# Maximum atomic spin moment and maximum gap near the Fermi level of point defects in crystals that contain oxygen from calculation

The maximum atomic spin moment and maximum gap near the Fermi level in this table belong to 9 point defects in crystals that contain oxygen and result from calculations with PBE in VASP.

```
crystal   crystal structure                                                             defect  max. spin moment of an atom (μB)  max. gap near the Fermi level (eV)
HfVO4                Pmn2_1                                 V-on-Hf antisite, cell of 24 atoms                             1.374                                 1.0
MgZn2O3              Cmc2_1                                                            8.33% N                             0.403                                 1.1
AlInCdO4               Imma                                       Cd vacancy, cell of 27 atoms                             0.425                                 1.1
Ca4ZnO5                I4/m                                                           8.33% Ga                             0.284                                 1.6
ZrCdB2O6                R-3                                         Ge-doped, cell of 40 atoms                             0.323                                 2.0
BaZrO3     cubic perovskite                                                           8.33% As                             0.321                                 2.1
Sc2O3                  R-3c                                                             25% Pb                             0.203                                 2.8
Mg3ZnO4                Cmmm                         Mg vacancy (site 2 of 2), cell of 31 atoms                             0.214                                 3.0
SiO2                  I-42d  Al-doped, +1% biaxial strain in the (001) plane, cell of 24 atoms                             0.135                                 5.4
```

In general, a larger maximum atomic spin moment goes with a smaller maximum gap near the Fermi level in this table. Compare Ge-doped ZrCdB2O6 and Ca4ZnO5 with 8.33% Ga: the maximum atomic spin moment is 0.323 μB for Ge-doped ZrCdB2O6 and 0.284 μB for Ca4ZnO5 with 8.33% Ga, while the maximum gap near the Fermi level is 2.0 eV and 1.6 eV. So Ge-doped ZrCdB2O6 has the larger maximum atomic spin moment but a larger maximum gap near the Fermi level. Of all entries, Al-doped SiO2 shows the largest maximum gap near the Fermi level (5.4 eV) and the V-on-Hf antisite in HfVO4 the smallest (1.0 eV).